### Single layers that contain selenium: band gap and electron affinity

The table below lists 9 single layers that contain selenium with their band gap and electron affinity. All values were calculated with PBE in Quantum ESPRESSO.

```
crystal,band gap (eV),electron affinity (eV)
HfTiSe4,0.00,5.312
MnPtSe4,0.28,5.060
Hf3TeSe4S,0.53,4.831
BiSb5Te3Se6,0.79,4.788
Hf3TeSeS4,0.86,4.902
Bi4Sb2Te3Se6,0.88,4.834
Pt2SnSe6,1.05,4.419
AlGa5Te5Se,1.36,3.832
In8TeSe4S3,1.48,4.462
```

If you compare pairs of crystals, the one with the larger electron affinity mostly has the smaller band gap. An example that breaks the pattern: Hf3TeSeS4 (electron affinity 4.902 eV, band gap 0.86 eV) and Hf3TeSe4S (electron affinity 4.831 eV, band gap 0.53 eV). Although the electron affinity of Hf3TeSeS4 is larger, its band gap is larger. Likewise, Bi4Sb2Te3Se6 and BiSb5Te3Se6 do not follow the pattern. Although the electron affinity of Bi4Sb2Te3Se6 (4.834 eV) is larger than that of BiSb5Te3Se6 (4.788 eV), the band gap of Bi4Sb2Te3Se6 (0.88 eV) is larger than that of BiSb5Te3Se6 (0.79 eV). Among these crystals, HfTiSe4 has the largest electron affinity (5.312 eV) and AlGa5Te5Se the smallest (3.832 eV). The mean electron affinity is 5.015 eV for the 3 crystals that contain hafnium and 4.566 eV for all others.